## Results for crystals that contain molybdenum: elastic constant C12 and formation energy

The table lists the elastic constant C12 and formation energy of 13 crystals that contain molybdenum, calculated with r2SCAN in the unnamed plane-wave code. Only the mean atomic mass is not a calculated value. It is derived from the formula.

| crystal | structure | C12 (GPa) | formation energy (eV/atom) | mean atomic mass (u) |
|---|---|---|---|---|
| MoO3 | P6/mmm | 85.66 | -1.9591 | 36 |
| Ta2MoN3 | P-6 | 251.52 | -0.9508 | 83 |
| MoPb2 | P6_222 | 61.88 | 0.6966 | 170 |
| HfMo3N4 | P-6m2 | 215.80 | -0.6001 | 65 |
| TiNiWMo | F-43m | 188.30 | -0.0316 | 97 |
| AlNi2Mo | Heusler | 205.44 | -0.1789 | 60 |
| CoRuMo2 | P4/mmm | 106.85 | 0.1462 | 88 |
| Al5RhWMo | P4/mmm | 162.77 | -0.1984 | 65 |
| Mo3Si | Pm-3n | 148.54 | -0.3306 | 79 |
| PtWMo2 | P4/mmm | 244.77 | -0.0475 | 143 |
| Zr3MoN4 | P-6m2 | 174.58 | -1.4124 | 53 |
| Rh3Mo | Cu3Au type | 210.82 | -0.1964 | 101 |
| Al3Mo | I4/mmm | 195.68 | -0.2922 | 44 |

The formation energy varies without a clear pattern when the crystals are ordered by elastic constant C12. The mean elastic constant C12 is 213.97 GPa for the 3 crystals that contain nitrogen and 161.07 GPa for all others.